### Table of mean nearest-neighbour distance, electronic permittivity, elastic constant C44 and birefringence: crystals that contain oxygen

For 8 crystals that contain oxygen, the table shows mean nearest-neighbour distance, electronic permittivity, elastic constant C44 and birefringence. These are results of PBEsol calculations run in the unnamed code.

```
crystal             mean nearest-neighbour distance (Å)  electronic relative permittivity  C44 (GPa)  birefringence, extraordinary less ordinary index
Ba4PbO5 (I4/m)                                   2.6841                              5.29       33.1                                            0.1478
Ba2ZrGeO6 (P4/mmm)                               2.1338                              5.09      106.4                                           −0.0278
Zn4SiSnO8 (F-43m)                                1.8813                              4.63       64.9                                            0.0000
Hf2SiSnO8 (I-4m2)                                1.8391                              4.38       53.3                                            0.1283
SiGeSn2O8 (I-4m2)                                1.7607                              4.29       71.5                                            0.0548
Lu2MgHfO6 (R3)                                   2.0781                              4.22       72.8                                           −0.0577
Ca2SiGeO6 (Fm-3m)                                1.9508                              4.06      166.4                                            0.0000
SrO (NiAs type)                                  2.5497                              3.99       38.1                                            0.0514
```

At the top of the range in elastic constant C44 stands Ca2SiGeO6, with 166.4 GPa. At the bottom stands Ba4PbO5, with 33.1 GPa. As a rule, though with exceptions, a crystal with a higher birefringence here has a lower elastic constant C44. Not every pair follows the tendency. Ca2SiGeO6 has a higher birefringence than Lu2MgHfO6 (0.0000 and -0.0577), but its elastic constant C44 is higher (166.4 GPa and 72.8 GPa). Mean elastic constant C44: 114.8 GPa for the 3 crystals that contain germanium, 52.4 GPa for the rest.